Crystals that contain strontium: net spin moments per atom

Here are net spin moments per atom for 11 crystals that contain strontium. The calculations used r2SCAN and were carried out in VASP. The structures used here come from an earlier relaxation with PBE+U. Unlike the other columns, the mean atomic mass needs no calculation. It is fixed by the formula.

```json
[
  {"crystal": "SrCa2Co2O6", "structure": "I4/mmm", "net moment per atom (μB)": 0.000, "mean atomic mass (u)": 34.7},
  {"crystal": "Ba2Sr2V3O10", "structure": "Fmm2", "net moment per atom (μB)": 0.177, "mean atomic mass (u)": 44.9},
  {"crystal": "Sr2CrMoO6", "structure": "P-1", "net moment per atom (μB)": 0.200, "mean atomic mass (u)": 41.9},
  {"crystal": "SrCo2F8", "structure": "I4/mmm", "net moment per atom (μB)": 0.000, "mean atomic mass (u)": 32.5},
  {"crystal": "Ba2SrMn3O9", "structure": "P6_3/mmc", "net moment per atom (μB)": 0.000, "mean atomic mass (u)": 44.7},
  {"crystal": "Sr2CrAl3O8", "structure": "P2_1", "net moment per atom (μB)": 0.214, "mean atomic mass (u)": 31.2},
  {"crystal": "SrMnGa4O8", "structure": "Imm2", "net moment per atom (μB)": 0.357, "mean atomic mass (u)": 39.2},
  {"crystal": "K2SrCo2F8", "structure": "R-3m", "net moment per atom (μB)": 0.462, "mean atomic mass (u)": 33.5},
  {"crystal": "Sr4VRe2O12", "structure": "R-3", "net moment per atom (μB)": 0.157, "mean atomic mass (u)": 50.8},
  {"crystal": "Sr4Fe2O7", "structure": "Cmce", "net moment per atom (μB)": 0.000, "mean atomic mass (u)": 44.2},
  {"crystal": "Sr2Mg2FeF10", "structure": "C2/m", "net moment per atom (μB)": 0.000, "mean atomic mass (u)": 31.3}
]
```

Compare Sr2CrAl3O8 with Sr2Mg2FeF10. Their mean atomic masses nearly match, at 31.2 u and 31.3 u. Their net spin moments per atom do not, at 0.214 μB and 0.000 μB. Sorting by mean atomic mass gives no clear order in net spin moment per atom.